## Comparing crystals with the fluorite structure by Grüneisen parameter, formation energy and band gap

Here we collect 6 crystals with the fluorite structure and their Grüneisen parameter, formation energy and band gap. Every value was calculated with r2SCAN, using VASP 6.6.1.

| crystal | Grüneisen parameter at 300 K | formation energy (eV/atom) | band gap (eV) |
|---|---|---|---|
| PbF2 | 2.580 | −2.59 | 4.93 |
| CaCl2 | 2.081 | −2.68 | 5.39 |
| CdF2 | 1.938 | −2.49 | 3.72 |
| NiGe2 | 1.921 | −0.12 | 0.00 |
| PtSi2 | 1.828 | −0.43 | 0.00 |
| NiSi2 | 1.732 | −0.35 | 0.00 |

In terms of Grüneisen parameter, NiSi2 sits at the low end with 1.732 and PbF2 at the high end with 2.580. On the whole, the Grüneisen parameter and the band gap go up together: a larger Grüneisen parameter tends to come with a larger band gap.

The trend breaks for PbF2 and CaCl2. PbF2 has a Grüneisen parameter of 2.580 and CaCl2 one of 2.081, yet the band gap is 4.93 eV for PbF2 and 5.39 eV for CaCl2, so smaller for PbF2. CdF2 and NiGe2 are a good example that a similar Grüneisen parameter does not mean a similar band gap: 1.938 and 1.921, but 3.72 eV and 0.00 eV.